For 9 oxygen-doped crystals, the change in volume per atom and distance to the site's neighbours were calculated with PBEsol. The calculations were run in the unnamed plane-wave code, and the results are collected in the table.

```
crystal	crystal structure	defect	change in volume (%)	mean distance to neighbours (Å)
PdS	P4_2/m	O-doped, cell of 32 atoms	-2.2	2.1688
WP	WC type	O-doped, cell of 36 atoms	-0.7	2.4534
ZrHf3Nb4N8	P-6m2	O-doped, cell of 32 atoms	0.2	2.2648
Nb4C3	R-3m	O-doped, cell of 28 atoms	0.2	2.3051
MoN	P6_3/mmc	O-doped, cell of 32 atoms	0.3	2.2124
AlGa3P2N2	Cm	O-doped, cell of 32 atoms	0.9	2.1089
Ga6PN5	Cm	O-doped, cell of 24 atoms	1.3	2.0519
Sn3N4	P31c	O-doped, cell of 28 atoms	1.3	2.0823
MgGeN2	Pna2_1	O-doped, cell of 32 atoms	1.4	2.0433
```

In general, the change in volume per atom is smaller where the distance to the site's neighbours is larger. This does not hold for every pair. O-doped Nb4C3 has a larger distance to the site's neighbours than O-doped PdS (2.3051 Å against 2.1688 Å), but a larger change in volume per atom (0.2 % against -2.2 %). A mean change in volume per atom of 0.9 % is found for the 6 crystals that contain nitrogen, compared with -0.9 % for the rest. Of all crystals in the table, O-doped PdS has the smallest change in volume per atom (-2.2 %) and O-doped MgGeN2 the largest (1.4 %).